The table lists the degree of spin polarisation near the Fermi level, Fermi velocity and net spin moment per atom of 7 crystals of space group P4/mmm, all calculated with WC in FLEUR. Structures used here come from earlier relaxations with r2SCAN.

| crystal | degree of spin polarisation (%) | mean Fermi velocity (×10⁵ m/s) | net moment per atom (μB) |
|---|---|---|---|
| Mn2CoPt | 74 | 3.437 | 2.25 |
| FeNi | 42 | 4.429 | 1.63 |
| Mn2FeCo | 81 | 2.271 | 1.77 |
| MnAl2 | 8 | 3.902 | 0.42 |
| Mn2CoPd | 58 | 3.328 | 2.26 |
| MnIn2 | 24 | 3.924 | 0.93 |
| Mn2CoNi | 48 | 2.467 | 2.19 |

FeNi reaches the highest Fermi velocity in the table (4.429 ×10⁵ m/s), while Mn2FeCo has the lowest (2.271 ×10⁵ m/s). As the Fermi velocity grows, the degree of spin polarisation near the Fermi level tends to fall, though not in every case. Mn2CoPt and Mn2CoNi go against this tendency. Mn2CoPt has the higher Fermi velocity (3.437 ×10⁵ m/s against 2.467 ×10⁵ m/s), yet its degree of spin polarisation near the Fermi level, 74 %, is higher than that of Mn2CoNi, 48 %. Among the 4 crystals that contain cobalt, the Fermi velocity averages 2.876 ×10⁵ m/s. Outside this group the average is 4.085 ×10⁵ m/s. Going down the group in the series Mn2CoNi 2.467 ×10⁵ m/s, Mn2CoPd 3.328 ×10⁵ m/s, Mn2CoPt 3.437 ×10⁵ m/s, the Fermi velocity increases at every step.